Calculated gap between filled and empty levels and distance to the site's neighbours of point defects in crystals that contain tin

The following table holds calculated gap between filled and empty levels and distance to the site's neighbours for 10 point defects in crystals that contain tin. The calculations used HISS and were run in the unnamed code.

```
crystal       crystal structure                      defect  gap between filled and empty levels (eV)  mean distance to neighbours (Å)
CdSiSnO5                   C2/c  In-doped, cell of 32 atoms                                     1.995                           1.9975
Cu2ZnSnS4                 I-42m  Fe-doped, cell of 32 atoms                                     1.923                           2.3649
SiSn6O8                   F-43m                    16.7% Ge                                     2.636                           1.8529
MgSnAsP              I2_12_12_1  Ge-doped, cell of 32 atoms                                     0.854                           2.6579
CdAg2SnSe2S2               Fmm2   O-doped, cell of 32 atoms                                     1.268                           2.2673
Zn2Sn2SbAs3                  C2  Hg-doped, cell of 32 atoms                                     0.735                           2.6453
SnPb3Se4                 Pmn2_1  Ge-doped, cell of 32 atoms                                     0.300                           3.0108
ZnCuAgSnTe4                 I-4  Ti-doped, cell of 32 atoms                                     1.148                           2.6220
SrSnO3                     Imma                     2.78% S                                     4.096                           2.3375
Cu2ZnSnSe4                  I-4  Li-doped, cell of 32 atoms                                     1.558                           2.4907
```

With 4.096 eV, SrSnO3 with 2.78% S has the largest gap between filled and empty levels of all, while the gap between filled and empty levels of Ge-doped SnPb3Se4, 0.300 eV, is the smallest in the table. A larger gap between filled and empty levels is, for the most part, accompanied by a smaller distance to the site's neighbours.

Fe-doped Cu2ZnSnS4 and O-doped CdAg2SnSe2S2 depart from this pattern. The gap between filled and empty levels is larger for Fe-doped Cu2ZnSnS4 (1.923 eV) than for O-doped CdAg2SnSe2S2 (1.268 eV), yet the distance to the site's neighbours of Fe-doped Cu2ZnSnS4, at 2.3649 Å, is larger than the 2.2673 Å found for O-doped CdAg2SnSe2S2. Averaged over the 3 crystals that contain oxygen, the gap between filled and empty levels is 2.909 eV. Over the remaining crystals it is 1.112 eV.